Crystals of space group Fm-3m, calculated band gap and mean nearest-neighbour distance

The table lists the band gap and mean nearest-neighbour distance of 8 crystals of space group Fm-3m, calculated with PW91 in SIESTA 5.4.2. The formula alone determines the mean atomic mass given in the table.

<table>
<tr><th>crystal</th><th>band gap (eV)</th><th>mean nearest-neighbour distance (Å)</th><th>mean atomic mass (u)</th></tr>
<tr><td>Ta3Au</td><td>0.0</td><td>2.8577</td><td>185.0</td></tr>
<tr><td>BaSrTi2O6</td><td>1.8</td><td>2.1565</td><td>41.7</td></tr>
<tr><td>BaSrZr2O6</td><td>3.1</td><td>2.2733</td><td>50.3</td></tr>
<tr><td>Li3Hg</td><td>0.0</td><td>2.7868</td><td>55.4</td></tr>
<tr><td>Li3Bi</td><td>0.4</td><td>2.9247</td><td>57.4</td></tr>
<tr><td>Na3Bi</td><td>0.0</td><td>3.3366</td><td>69.5</td></tr>
<tr><td>BaSrHf2O6</td><td>3.6</td><td>2.2587</td><td>67.8</td></tr>
<tr><td>Li3As</td><td>1.2</td><td>2.6694</td><td>23.9</td></tr>
</table>

Replacing one element by the next one down its group raises the band gap each time: BaSrTi2O6 1.8 eV, BaSrZr2O6 3.1 eV, BaSrHf2O6 3.6 eV. Band gap and mean nearest-neighbour distance tend to move in opposite directions in this table. Li3Bi and Li3Hg do not fit. The band gap is larger for Li3Bi (0.4 eV against 0.0 eV), while the mean nearest-neighbour distance of Li3Bi is larger (2.9247 Å against 2.7868 Å). Averaged over the 3 crystals that contain oxygen, the band gap is 2.8 eV. For the remaining crystals it is 0.3 eV.

These results say nothing about whether all the crystals can be made, and some are purely hypothetical.